Computed values for crystals of space group R32 that contain oxygen: elastic constant C33 and maximum zone-centre phonon frequency without LO shift

The table lists the elastic constant C33 and maximum zone-centre phonon frequency without LO shift of 6 crystals of space group R32 that contain oxygen. The values were calculated with MACE-MPA-0+D3(BJ) in MACE 0.3.16. Calculations of this kind do not show whether all of these crystals can be made. Some of them exist only on paper.

| crystal | C33 (GPa) | max. phonon at Γ, no LO shift (cm⁻¹) |
|---|---|---|
| CdSnO3 | 190.2 | 618 |
| LuGaO3 | 257.4 | 627 |
| ScAlO3 | 301.4 | 673 |
| SrSc2B2O7 | 153.3 | 1192 |
| YSc3B4O12 | 186.1 | 1237 |
| Na2NbNO6 | 55.0 | 1257 |

The table shows a tendency. The higher the elastic constant C33, the lower the maximum zone-centre phonon frequency without LO shift, in most cases. ScAlO3 and CdSnO3 are an exception. ScAlO3 has the higher elastic constant C33 (301.4 GPa against 190.2 GPa). Yet its maximum zone-centre phonon frequency without LO shift is higher, at 673 cm⁻¹ against 618 cm⁻¹. The lowest maximum zone-centre phonon frequency without LO shift is found for CdSnO3, with 618 cm⁻¹. The highest is found for Na2NbNO6, with 1257 cm⁻¹.